The table lists 12 point defects in crystals that contain titanium with their maximum atomic spin moment and distance to the site's neighbours. All values were calculated with PBE in Quantum ESPRESSO 7.5.

| crystal | crystal structure | defect | max. spin moment of an atom (μB) | mean distance to neighbours (Å) |
|---|---|---|---|---|
| TiO2 | I4_1/amd | N-doped, cell of 30 atoms | 0.54 | 2.008 |
| Sr3Ti2O7 | I4/mmm | 7.14% N | 0.55 | 2.030 |
| Sr2HfTiO6 | I4/m | N-doped, cell of 40 atoms | 0.56 | 2.077 |
| TiVO3 | R3c | Hf-doped, cell of 40 atoms | 1.51 | 2.098 |
| Ti3NiO6 | R3 | Co-doped, cell of 40 atoms | 2.10 | 2.114 |
| TiZnO3 | R-3 | Sb-doped, cell of 40 atoms | 0.10 | 2.119 |
| Hf2TiVO8 | Pm | In-doped, cell of 24 atoms | 0.36 | 2.133 |
| MgTiB2O6 | R-3 | Ag-doped, cell of 40 atoms | 0.44 | 2.281 |
| PbTiO3 | P4mm | Cl-doped, cell of 30 atoms | 0.17 | 2.451 |
| TiCoSi | P-62m | 11.1% Ge | 0.01 | 2.534 |
| CaTi2PbO6 | P4mm | In-doped, cell of 40 atoms | 0.18 | 2.606 |
| K2TiF6 | P-3m1 | Ca-doped, cell of 27 atoms | 0.24 | 2.954 |

The distance to the site's neighbours ranges from 2.008 Å for N-doped TiO2 to 2.954 Å for Ca-doped K2TiF6. Crystals with a larger maximum atomic spin moment mostly have a smaller distance to the site's neighbours. This is a tendency, and exceptions occur. Co-doped Ti3NiO6 and N-doped TiO2 go against this tendency. Co-doped Ti3NiO6 has the larger maximum atomic spin moment of the two (2.10 μB against 0.54 μB). Yet its distance to the site's neighbours is larger (2.114 Å against 2.008 Å). Ca-doped K2TiF6 is a further exception. Its maximum atomic spin moment is larger than that of Sb-doped TiZnO3, at 0.24 μB against 0.10 μB. Its distance to the site's neighbours is nevertheless larger, at 2.954 Å against 2.119 Å.